# Minimum direct gap, density and volume per atom across crystals of space group R-3m

Listed are 11 crystals of space group R-3m with their minimum direct gap, density and volume per atom, as calculated with PBE+D3 in SIESTA 5.4.2. The mean atomic mass column follows directly from each formula and was not calculated.

```
crystal  minimum direct gap (eV)  density (g/cm³)  mean atomic mass (u)  volume per atom (Å³)
LiAlO2                       6.4             3.38                 16.48                   8.1
B6P                          2.5             2.55                 13.69                   8.9
NaAlO2                       5.0             3.58                 20.49                   9.5
MgZnO2                       2.9             5.20                 30.42                   9.7
B6Sb                         2.5             4.22                 26.66                  10.5
LiAgF2                       3.0             5.15                 38.20                  12.3
InCuO2                       0.5             6.12                 52.59                  14.3
NaLaO2                       4.4             4.97                 48.47                  16.2
NaBiS2                       1.6             5.07                 74.02                  24.3
CdCl2                        3.6             4.04                 61.10                  25.1
K4CdP2                       1.0             2.20                 47.25                  35.7
```

Where the mean atomic mass is higher, the volume per atom is mostly larger as well. InCuO2 departs from this. Its mean atomic mass is higher than that of K4CdP2 (52.59 u against 47.25 u), yet its volume per atom is smaller (14.3 Å³ against 35.7 Å³).